# Crystals of space group I-4 and their density, elastic constant C33, elastic constant C12 and elastic constant C11

Listed here are 15 crystals of space group I-4 with their density, elastic constant C33, elastic constant C12 and elastic constant C11. The values come from calculations with PET-OMAD-S, run in UPET.

```
crystal      density (g/cm³)  C33 (GPa)  C12 (GPa)  C11 (GPa)
ZrSnS4                   3.3      21.24        2.9      17.77
CaAl2Se4                 3.8      22.55       17.5      71.75
Ga2CdSe4                 5.3      53.02       22.5      52.00
Li2AlGaSe4               3.9      52.42       25.2      53.27
ZnAlGaSe4                4.8      68.14       27.0      60.46
LiIn2AgS4                4.2      60.90       38.1      58.77
GaCuBTe4                 6.2      47.07       45.4      70.06
Ca2SiSnP4                3.1      33.34       53.3     127.15
ZnCuAgSiSe4              5.5      88.33       55.5      84.33
CuAgHgSnS4               5.8      74.70       60.9      77.45
ZrCuAgHgS4               5.6      78.69       63.5      81.92
HfCuAgHgS4               6.4      79.18       64.4      83.74
Ca2TiGeP4                3.0      31.72       64.7     118.71
AlGaAg2S4                4.4      82.50       65.1      89.54
CaMgW2O8                 6.6     135.72       79.2     143.38
```

A higher elastic constant C33 goes, on the whole, with a higher density. Against the trend, AlGaAg2S4 combines a higher elastic constant C33 than GaCuBTe4 (82.50 GPa versus 47.07 GPa) with a lower density (4.4 g/cm³ versus 6.2 g/cm³). The 5 crystals that contain copper have a mean density of 5.9 g/cm³. The others average 4.2 g/cm³. CaMgW2O8 shows the highest density in the table (6.6 g/cm³), while Ca2TiGeP4 shows the lowest (3.0 g/cm³).